The gap between filled and empty levels and maximum atomic spin moment of 6 point defects in crystals that contain chlorine were calculated with PBE by means of SIESTA. The values are reported in the table below. All calculations were performed on structures that had been relaxed with r2SCAN beforehand.

```
crystal    crystal structure                                                     defect  gap between filled and empty levels (eV)  max. spin moment of an atom (μB)
CaClF               P6_3/mmc                                 Sc-doped, cell of 24 atoms                                     0.367                              0.81
LaCl3                 P6_3/m                               Cl vacancy, cell of 23 atoms                                     0.283                              0.29
LuYCl6                   P-6  Cl vacancy (next to 8 Cl, 2 Lu and 1 Y), cell of 23 atoms                                     0.254                              0.35
Na6BrClO2              Fm-3m                                  S-doped, cell of 40 atoms                                     0.000                              0.18
CaHClO                P6_3mc                                                    12.5% P                                     0.000                              0.68
Na3ClO                 Pm-3m                           O interstitial, cell of 41 atoms                                     0.000                              1.05
```

Averaged over the 3 crystals that contain oxygen, the gap between filled and empty levels amounts to 0.000 eV. For the rest of the table the corresponding mean is 0.301 eV. For these crystals, knowledge of the maximum atomic spin moment gives no clear indication of the gap between filled and empty levels.